Calculated with PBEsol in GPAW, the band gap, ionisation energy and surface energy of 13 films that contain rubidium are collected in the table below.

```
crystal           crystal structure    film  band gap (eV)  ionisation energy (eV)  surface energy (J/m²)
CsRbH2(11-20)                  R-3m   8.6 Å           2.14                     3.0                   0.23
Rb4HCl3(110)                 P4/mmm   6.5 Å           3.03                     4.0                   0.11
RbK2Cl3(010)                   Immm   6.4 Å           4.92                     6.1                   0.12
RbBr(110)                 rock salt   7.3 Å           3.60                     5.3                   0.22
RbGeCl3(100)                 P2_1/m   5.5 Å           3.85                     6.3                   0.10
RbInBr4(010)                 P2_1/c  10.8 Å           2.21                     6.5                   0.11
CsRbCl2(10-10)                P-3m1   4.0 Å           4.56                     6.0                   0.15
RbSO2F(001)                  P2_1/m  20.4 Å           4.01                     6.3                   0.07
Rb2PdCl6(111)                 Fm-3m  11.4 Å           1.36                     6.7                   0.08
Rb2CuBr2Cl2(001)               Cmce   7.1 Å           0.47                     5.9                   0.13
RbF(001)                  rock salt   8.4 Å           4.98                     5.8                   0.16
Rb4PdPtC4(010)                 C2/m  10.7 Å           1.06                     2.3                   0.33
RbBSe3(001)                  P2_1/c   8.9 Å           1.63                     4.6                   0.29
```

The surface energy ranges from 0.07 J/m² for RbSO2F(001) to 0.33 J/m² for Rb4PdPtC4(010). The ionisation energy and the surface energy tend to move in opposite directions: crystals with a higher ionisation energy mostly show a lower surface energy.

Compare CsRbCl2(10-10) and Rb4HCl3(110). Although the ionisation energy of CsRbCl2(10-10) is higher (6.0 eV against 4.0 eV), its surface energy (0.15 J/m²) is higher than the 0.11 J/m² of Rb4HCl3(110). On average, the surface energy is 0.12 J/m² for the 6 crystals that contain chlorine and 0.20 J/m² for the rest.